### Lattice thermal conductivity at 300 K, density and heat capacity at 300 K for crystals of space group P-43m that contain sulfur

Using PET-OMAD-S as implemented in UPET, the lattice thermal conductivity at 300 K, density and heat capacity at 300 K were calculated for 8 crystals of space group P-43m that contain sulfur. The results are shown below.

| crystal | lattice thermal conductivity at 300 K (W/(m K)) | density (g/cm³) | isobaric heat capacity at 300 K (J/(K·mol of atoms)) |
|---|---|---|---|
| Cd4Se3S | 7.48 | 5.47 | 23.90 |
| ZnCd3S4 | 11.71 | 4.74 | 23.07 |
| Cd4Te3S | 3.27 | 5.67 | 24.18 |
| Cd4TeS3 | 5.81 | 5.20 | 23.57 |
| Zn4Se3S | 15.60 | 5.11 | 23.53 |
| Be4Te3S | 37.95 | 4.69 | 20.39 |
| Be4TeS3 | 46.78 | 3.36 | 19.16 |
| Zn3CdS4 | 15.91 | 4.42 | 22.78 |

Looking down the lattice thermal conductivity at 300 K column, the largest value belongs to Be4TeS3 (46.78 W/(m K)) and the smallest to Cd4Te3S (3.27 W/(m K)). On the whole, the lattice thermal conductivity at 300 K decreases as the heat capacity at 300 K increases. A case that runs against it is Cd4Se3S, whose heat capacity at 300 K of 23.90 J/(K·mol of atoms) exceeds the 23.57 J/(K·mol of atoms) of Cd4TeS3, while its lattice thermal conductivity at 300 K of 7.48 W/(m K) is higher than the value for Cd4TeS3, 5.81 W/(m K). If we separate the 5 crystals that contain cadmium from the rest, the mean lattice thermal conductivity at 300 K is 8.84 W/(m K) for the first group and 33.44 W/(m K) for the second.